## A computational survey of Young's modulus, elastic constant C12 and effective hole mass in crystals of four elements

The Young's modulus, elastic constant C12 and effective hole mass of 7 crystals of four elements were determined by PBEsol calculations in VASP and are presented below.

```
crystal              Young's modulus (GPa)  C12 (GPa)  hole mass (mₑ)
BeCd3Se2S2 (P3m1)                       49         46            0.33
LiAl3As2Se2 (P-4m2)                     64         20            0.40
Rb2Mg2SbP (P4mm)                        40          8            0.53
ZnCdSi2As4 (I-4)                        96         52            0.15
Mg2GaAgSe4 (I-42m)                      44         48            0.41
BaCa3Sb2O (I4mm)                        65         30            0.21
AlBAsN (P3m1)                          251         78            0.32
```

The highest Young's modulus in the table, 251 GPa, belongs to AlBAsN, and the lowest, 40 GPa, to Rb2Mg2SbP. With some exceptions, the crystals with a higher Young's modulus show a smaller effective hole mass. This tendency is not without exceptions. Although LiAl3As2Se2 has the higher Young's modulus (64 GPa against 49 GPa for BeCd3Se2S2), its effective hole mass of 0.40 mₑ is larger than that of BeCd3Se2S2, 0.33 mₑ.